## Crystals that contain yttrium: computed Young's modulus and bulk modulus

I calculated the Young's modulus and bulk modulus of 10 crystals that contain yttrium with PET-OMat-S in UPET 0.3.1. The results are in the table.

| crystal | Young's modulus (GPa) | bulk modulus (GPa) |
|---|---|---|
| YIr2ReSi2 (Cmmm) | 244.51 | 202 |
| YSc2AlN4 (Cmmm) | 294.90 | 186 |
| YSc2GaN4 (I4/mmm) | 269.70 | 176 |
| YScN2 (Imma) | 309.31 | 170 |
| Y2Sc2InN5 (R-3m) | 268.21 | 169 |
| Y3Sc2InN6 (Cm) | 264.84 | 165 |
| YPd3 (Cu3Au type) | 127.11 | 120 |
| Y2Pt2SiTe (R3m) | 84.96 | 87 |
| NaY2ScS4 (C2/m) | 110.82 | 73 |
| Y2Mn2N3Cl3 (P-6m2) | 52.20 | 49 |

As a tendency, a higher bulk modulus goes with a higher Young's modulus. Not every pair follows the tendency. YIr2ReSi2 has a higher bulk modulus than YScN2 (202 GPa against 170 GPa), yet its Young's modulus of 244.51 GPa is lower than the 309.31 GPa of YScN2. For the 6 crystals that contain scandium, the Young's modulus averages 252.96 GPa. The remaining crystals average 127.19 GPa. Of the crystals in the table, YScN2 has the highest Young's modulus, 309.31 GPa, and Y2Mn2N3Cl3 the lowest Young's modulus, 52.20 GPa.